## Electron affinity and ionisation energy of films with (100) faces that contain nitrogen

For 9 films with (100) faces that contain nitrogen, electron affinity and ionisation energy were computed. The method was LDA, and the program was SIESTA. The table shows the results. These calculations start from structures relaxed with another method, PBE.

```
crystal         crystal structure    film  electron affinity (eV)  ionisation energy (eV)
Y2Sc3N5(100)                 C2/m  14.3 Å                    2.86                    2.95
Mg3PN(100)                   Pnma   8.9 Å                    2.20                    3.26
Y2ScInN4(100)              I4/mmm   9.5 Å                    3.23                    3.55
YSc4N5(100)                  C2/m  18.8 Å                    3.61                    3.84
ScB2N3(100)                  C2/m  10.9 Å                    4.63                    4.75
Al2GaInN4(100)                I-4  11.5 Å                    4.53                    4.94
MgGeN2(100)                Pna2_1   8.3 Å                    3.73                    4.96
AlIn2N3(100)               Cmc2_1  10.3 Å                    4.55                    5.38
GaIn2N3(100)               Cmc2_1  15.6 Å                    4.97                    5.44
```

A higher ionisation energy mostly goes with a larger electron affinity. MgGeN2(100) does not follow this. Its ionisation energy is higher than that of ScB2N3(100), 4.96 eV against 4.75 eV. Yet its electron affinity is smaller: 3.73 eV against 4.63 eV.

4 crystals contain indium. Their mean electron affinity is 4.32 eV. For the others it is 3.41 eV. GaIn2N3(100) has the largest electron affinity in the table, 4.97 eV. The smallest electron affinity belongs to Mg3PN(100), with 2.20 eV.